Listed below are the density of states near the Fermi level and maximum atomic spin moment of 15 crystals that contain platinum, as calculated using revTPSS and the VASP code. Prior to these calculations, the geometries were relaxed with PBE.

```
crystal      structure  DOS within 0.2 eV of the Fermi level (states/eV per atom)  max. spin moment of an atom (μB)
Al2CoPt         P4/mmm                                                        0.3                             0.822
Fe3Co2Pt          P2/m                                                        0.7                             2.793
Fe2Ni3Pt3         Cmmm                                                        0.7                             3.180
MnFe2Pt           Pmm2                                                        0.7                             3.424
NiCu3Pt2         P-3m1                                                        0.8                             0.790
FePt              R-3m                                                        0.8                             2.954
MnFe3Pt4        I4/mmm                                                        0.9                             3.526
FePt           WC type                                                        0.9                             2.918
Fe2NiPt3          P2/m                                                        0.9                             3.072
MnCoPd3Pt3       P-4m2                                                        1.0                             3.841
Co2Ni2PdPt3       Pmm2                                                        1.1                             2.004
CoNiPt2           Pmmm                                                        1.1                             2.001
Mn2Co3Pt3        P-4m2                                                        1.2                             3.562
Fe5Pt3           Im-3m                                                        1.2                             2.996
NiPdPt2           Pmmm                                                        1.3                             0.898
```

Among the crystals considered, MnCoPd3Pt3 has the largest maximum atomic spin moment (3.841 μB) and NiCu3Pt2 the smallest (0.790 μB). We find no systematic dependence of the maximum atomic spin moment on the density of states near the Fermi level among these crystals.